This table holds calculated Fermi velocities for 11 crystals of the WC type. The method is PBE, and the program is CP2K 2026.2. The geometries come from an earlier relaxation with PBEsol, not from the method used for the values. The column with the mean atomic mass needs no calculation. The formula fixes it.

| crystal | mean atomic mass (u) | mean Fermi velocity (×10⁵ m/s) |
|---|---|---|
| WN | 98.92 | 7.3 |
| VN | 32.47 | 2.5 |
| LiRh | 54.92 | 4.3 |
| CdAg | 110.14 | 12.5 |
| MoN | 54.98 | 6.5 |
| CdCo | 85.67 | 2.7 |
| TiNi | 53.28 | 2.2 |
| CoRh | 80.92 | 3.6 |
| LuMg | 99.64 | 3.5 |
| TaC | 96.48 | 3.7 |
| TiV | 49.40 | 2.5 |

Crystals with a higher mean atomic mass mostly have a higher Fermi velocity too. Compare LuMg and MoN. The mean atomic mass of LuMg is higher, 99.64 u against 54.98 u, but its Fermi velocity is lower: 3.5 ×10⁵ m/s against 6.5 ×10⁵ m/s. The same thing happens with CdCo and LiRh. The mean atomic mass of CdCo is higher (85.67 u against 54.92 u), but its Fermi velocity, 2.7 ×10⁵ m/s, is lower than that of LiRh, which is 4.3 ×10⁵ m/s. The Fermi velocity ranges from 2.2 ×10⁵ m/s for TiNi up to 12.5 ×10⁵ m/s for CdAg.